Table of density of states near the Fermi level and formation energy for crystals that contain cobalt

Here 9 crystals that contain cobalt are compared by their density of states near the Fermi level and formation energy, each value calculated with PBE as implemented in GPAW 26.7.0.

\begin{tabular}{lrrr}
\hline
crystal & structure & DOS within 0.2 eV of the Fermi level (states/eV per atom) & formation energy (eV/atom) \\
\hline
TiAlCoIr & Pmmm & 0.53 & -0.6970 \\
ZrCoSi2 & Pmn2\_1 & 0.46 & -0.6521 \\
FeCoSi4 & R-3m & 0.60 & -0.3477 \\
Ti3Co2Mo & Fmm2 & 1.30 & -0.2270 \\
TiVCo2 & Pmm2 & 1.25 & -0.2180 \\
CoCuPt2 & Pmmm & 0.90 & -0.1003 \\
In2CoNi & P4/mmm & 0.55 & 0.0215 \\
Co4Ir & C2/m & 1.41 & 0.0504 \\
Co3Rh & Cmmm & 1.30 & 0.0548 \\
\hline
\end{tabular}

As a rule, though not without exceptions, a higher formation energy goes together with a higher density of states near the Fermi level in this table. In2CoNi runs against this trend. Its formation energy is higher than that of Ti3Co2Mo (0.0215 eV/atom against -0.2270 eV/atom), yet its density of states near the Fermi level is lower (0.55 states/eV per atom against 1.30 states/eV per atom). At the top of the range stands Co4Ir, with a density of states near the Fermi level of 1.41 states/eV per atom. At the bottom stands ZrCoSi2, with 0.46 states/eV per atom.